Tabulated are calculated band gap and lattice parameter c (r2SCAN+D3(BJ), the unnamed code) for 6 crystals of space group Pmmm.

| crystal | band gap (eV) | c (Å) |
|---|---|---|
| Y3Sc4InN8 | 0.64 | 9.34 |
| Y3Sc4GaN8 | 0.54 | 9.24 |
| Y3Sc4AlN8 | 0.48 | 9.20 |
| HfTi3Si4 | 0.00 | 7.60 |
| Ti3NbSi4 | 0.00 | 7.57 |
| Ti3TaSi4 | 0.00 | 7.54 |

Down the group, the band gap rises at each step: Y3Sc4AlN8 0.48 eV, Y3Sc4GaN8 0.54 eV, Y3Sc4InN8 0.64 eV. Band gap and lattice parameter c tend to increase together across the table. Crystals that contain titanium (3 in total) average 0.00 eV in band gap, the others 0.55 eV.